Crystals with the Heusler structure that contain lead: elastic constant C12 and density

Each of the 7 crystals with the Heusler structure that contain lead in the table has its elastic constant C12 and density listed, as calculated with PBE in VASP.

```
crystal  C12 (GPa)  density (g/cm³)
FeRu2Pb      148.6             12.3
AgAuPb2       56.2             12.2
ScAuPb2       61.3             11.0
Li2TlPb       24.9              8.0
Li2CdPb       28.3              6.8
Li2LaPb       20.4              6.6
Li2InPb       27.6              6.6
```

- For the elastic constant C12, the two ends of the table are Li2LaPb at 20.4 GPa and FeRu2Pb at 148.6 GPa.
- There is a tendency for the density to be higher in crystals whose elastic constant C12 is higher.
- Compare ScAuPb2 with AgAuPb2. With 61.3 GPa, ScAuPb2 has a higher elastic constant C12 than AgAuPb2 (56.2 GPa), and still its density of 11.0 g/cm³ is lower than that of AgAuPb2, which is 12.2 g/cm³.
- Averaged over the 4 crystals that contain lithium, the elastic constant C12 is 25.3 GPa, against 88.7 GPa for the rest.